## Results for crystals that contain gallium: density of states near the Fermi level and Fermi velocity

For 7 crystals that contain gallium, I calculated the density of states near the Fermi level and Fermi velocity with revPBE in SIESTA, and the results are in the table below. Unlike the other columns, the mean atomic mass is simply worked out from the formula.

```
crystal            mean atomic mass (u)  DOS within 0.2 eV of the Fermi level (states/eV per atom)  mean Fermi velocity (×10⁵ m/s)
Al3Ga (C2/m)                       37.7                                                       0.41                            12.5
CaGa2 (P6/mmm)                     59.8                                                       0.47                             5.8
GaSbP2 (P-4m2)                     63.4                                                       0.41                             4.9
ScGa2Ru (Heusler)                  71.4                                                       0.45                             5.2
GaRu (CsCl type)                   85.4                                                       0.97                             4.5
LaGa2 (P6/mmm)                     92.8                                                       0.53                             4.9
GaTlBi2 (P4/mmm)                  173.0                                                       0.50                             6.9
```

Where the mean atomic mass is higher, the density of states near the Fermi level tends to be higher too. GaTlBi2 and GaRu go the other way. The mean atomic mass is 173.0 u for GaTlBi2 and 85.4 u for GaRu, so higher for GaTlBi2, but the density of states near the Fermi level of GaTlBi2 is lower, 0.50 states/eV per atom against 0.97 states/eV per atom.